Crystals that contain selenium: Young's modulus, elastic constant C44, minimum optical phonon frequency and mean nearest-neighbour distance

Here we compare 16 crystals that contain selenium by their Young's modulus, elastic constant C44, minimum optical phonon frequency and mean nearest-neighbour distance. Every value comes from a Stillinger-Weber calculation in LAMMPS 22 Jul 2025.

<table>
<tr><th>crystal</th><th>structure</th><th>Young's modulus (GPa)</th><th>C44 (GPa)</th><th>min. optical phonon at Γ (cm⁻¹)</th><th>mean nearest-neighbour distance (Å)</th></tr>
<tr><td>ZnHg7Te5Se3</td><td>R3m</td><td>44</td><td>14</td><td>14.84</td><td>2.683</td></tr>
<tr><td>Hg5Te2Se3</td><td>R3m</td><td>44</td><td>15</td><td>23.12</td><td>2.666</td></tr>
<tr><td>Hg5TeSe2S2</td><td>R3m</td><td>49</td><td>17</td><td>25.52</td><td>2.597</td></tr>
<tr><td>Zn3Hg5Se7S</td><td>R3m</td><td>60</td><td>18</td><td>18.33</td><td>2.524</td></tr>
<tr><td>Hg7Se2S5</td><td>R3m</td><td>60</td><td>20</td><td>21.53</td><td>2.551</td></tr>
<tr><td>Zn4HgTe2Se3</td><td>R3m</td><td>68</td><td>21</td><td>30.70</td><td>2.521</td></tr>
<tr><td>HgCdSe2</td><td>R3m</td><td>64</td><td>22</td><td>58.80</td><td>2.623</td></tr>
<tr><td>Zn5CdTe3Se3</td><td>P3m1</td><td>74</td><td>24</td><td>30.63</td><td>2.530</td></tr>
<tr><td>Zn4Hg4SeS7</td><td>P3m1</td><td>77</td><td>25</td><td>23.11</td><td>2.421</td></tr>
<tr><td>Cd4HgSe5</td><td>R3m</td><td>72</td><td>26</td><td>35.14</td><td>2.621</td></tr>
<tr><td>Hg5Se2S3</td><td>I-4m2</td><td>58</td><td>26</td><td>38.98</td><td>2.567</td></tr>
<tr><td>Hg7Se2S5</td><td>I-4m2</td><td>60</td><td>27</td><td>29.12</td><td>2.553</td></tr>
<tr><td>Cd6TeSeS4</td><td>R3</td><td>86</td><td>32</td><td>81.60</td><td>2.557</td></tr>
<tr><td>Cd4HgSe5</td><td>I-4</td><td>72</td><td>33</td><td>82.18</td><td>2.621</td></tr>
<tr><td>Cd3SeS2</td><td>P3m1</td><td>93</td><td>35</td><td>70.35</td><td>2.539</td></tr>
<tr><td>Cd7Se2S5</td><td>I-4m2</td><td>94</td><td>43</td><td>46.06</td><td>2.545</td></tr>
</table>

The highest minimum optical phonon frequency belongs to Cd4HgSe5 (I-4) (82.18 cm⁻¹) and the lowest to ZnHg7Te5Se3 (14.84 cm⁻¹). Crystals with a higher elastic constant C44 mostly have a higher minimum optical phonon frequency as well. The trend does not hold for Hg7Se2S5 (I-4m2) and HgCdSe2. The elastic constant C44 of Hg7Se2S5 (I-4m2) (27 GPa) exceeds that of HgCdSe2 (22 GPa), while the minimum optical phonon frequency of Hg7Se2S5 (I-4m2) (29.12 cm⁻¹) is lower than the 58.80 cm⁻¹ of HgCdSe2. On average, the minimum optical phonon frequency comes to 57.82 cm⁻¹ for the 7 crystals that contain cadmium and to 25.03 cm⁻¹ for the rest.